## Crystals that contain tungsten: minimum direct gaps

The table lists the minimum direct gaps of 10 crystals that contain tungsten, calculated with PBE in FLEUR MaX-R8.1. Before these calculations, the structures had been relaxed with another method, rev-vdW-DF2. Mean atomic masses come straight from the formula, not from the calculations.

```
crystal    structure  mean atomic mass (u)  minimum direct gap (eV)
WS2              R3m                  82.7                      1.9
WS2         P6_3/mmc                  82.7                      1.8
WSe2             R3m                 113.9                      1.6
WSe2        P6_3/mmc                 113.9                      1.5
WO2              R3m                  71.9                      1.5
WTe2             R3m                 146.3                      1.1
WTeSe           Pnnm                 130.1                      0.9
W4Te7Se         P3m1                 142.3                      0.7
WTeSe          P-6m2                 130.1                      0.6
WMoTe2Se2      P-6m2                 115.5                      0.4
```

WS2 (R3m) has the largest minimum direct gap in the table, 1.9 eV, and WMoTe2Se2 the smallest, 0.4 eV. A higher mean atomic mass mostly goes with a smaller minimum direct gap in this table. WTe2 goes against this tendency. Its mean atomic mass is higher than that of WMoTe2Se2 (146.3 u against 115.5 u), yet its minimum direct gap, 1.1 eV, is larger than the 0.4 eV of WMoTe2Se2. A mean minimum direct gap of 0.7 eV is found for the 5 crystals that contain tellurium, and one of 1.7 eV for the others. For WO2 1.5 eV, WS2 (R3m) 1.9 eV, WSe2 (R3m) 1.6 eV, WTe2 1.1 eV, where a single element moves down its group, the minimum direct gap shows no steady trend.